**Crystals that contain silicon: density and mean nearest-neighbour distance**

This record gives calculated density and mean nearest-neighbour distance for 18 crystals that contain silicon. The calculations were run in GPAW 26.7.0 with PBEsol. No calculation was needed for the mean atomic mass, which followed from the formula.

```
crystal        structure  density (g/cm³)  mean atomic mass (u)  mean nearest-neighbour distance (Å)
Pt3Si2              Cmcm             14.3                   128                               2.4833
LaIr3SiGe          P-6m2             13.3                   136                               2.5949
Hf2SiGeTe2         P-4m2              9.4                   119                               2.7710
Ni3PtSi3Ge            Pm              8.4                    66                               2.3198
VW2Si6              C2/m              8.2                    65                               2.5478
ZrHfCo2Ni2Si4       C2/m              7.7                    62                               2.3580
SiPbO4              Cmmm              7.7                    50                               1.8613
Zr4SiGe7              Cm              7.1                    75                               2.6623
LaCo2Si             R-3m              7.0                    71                               2.4557
Zr5SiN8              I-4              5.5                    43                               1.9335
Si4Ge4Sn3Pb           Cm              5.2                    81                               2.4736
TaSi5Ge6           P-4m2              4.8                    63                               2.4180
ZnSiAs2             Ama2              4.7                    61                               2.3640
Si2GeSn             P31m              4.3                    62                               2.4310
Si5GeSn2            Cmm2              4.0                    56                               2.4414
Li4Mg2SiSn          Cmm2              2.7                    28                               2.7191
SiO2            P4_12_12              2.3                    20                               1.6302
SiSe2              Fd-3m              2.1                    62                               2.2975
```

The density ranged from 2.1 g/cm³ for SiSe2 to 14.3 g/cm³ for Pt3Si2. As a rule, where the density was higher, the mean atomic mass was higher too.

The trend did not hold for SiPbO4 compared with TaSi5Ge6. Although SiPbO4 had the higher density (7.7 g/cm³ versus 4.8 g/cm³), its mean atomic mass (50 u) was lower than that of TaSi5Ge6 (63 u). Volumes per atom were 22.036 Å³ for TaSi5Ge6 and 10.813 Å³ for SiPbO4. Because density is mean atomic mass divided by volume per atom, this extra room made TaSi5Ge6 the less dense crystal despite its heavier atoms. The 4 crystals that contain tin had a mean density of 4.0 g/cm³, the others one of 7.3 g/cm³.